The table below lists the band gaps of 9 crystals of space group P-4m2, calculated with PBE in Elk 10.4.9. The structures were taken from an earlier relaxation with PBEsol. The mean atomic mass follows from the chemical formula, so it does not depend on the calculations.

```
crystal  mean atomic mass (u)  band gap (eV)
HfSnS4                   70.9           0.00
ZrSiC2                   35.8           0.00
Al2PN                    24.7           0.00
Pt2NCl                  109.9           0.00
Ga3InP4                  56.0           1.37
Al3InP4                  40.0           1.57
LuTaO4                   70.0           2.10
YTaO4                    55.6           2.44
ScTaO4                   48.3           2.63
```

Here the mean atomic mass varies without clear regard to the band gap. Averaged over the 3 crystals that contain tantalum, the band gap is 2.39 eV. For the remaining crystals the mean is 0.49 eV.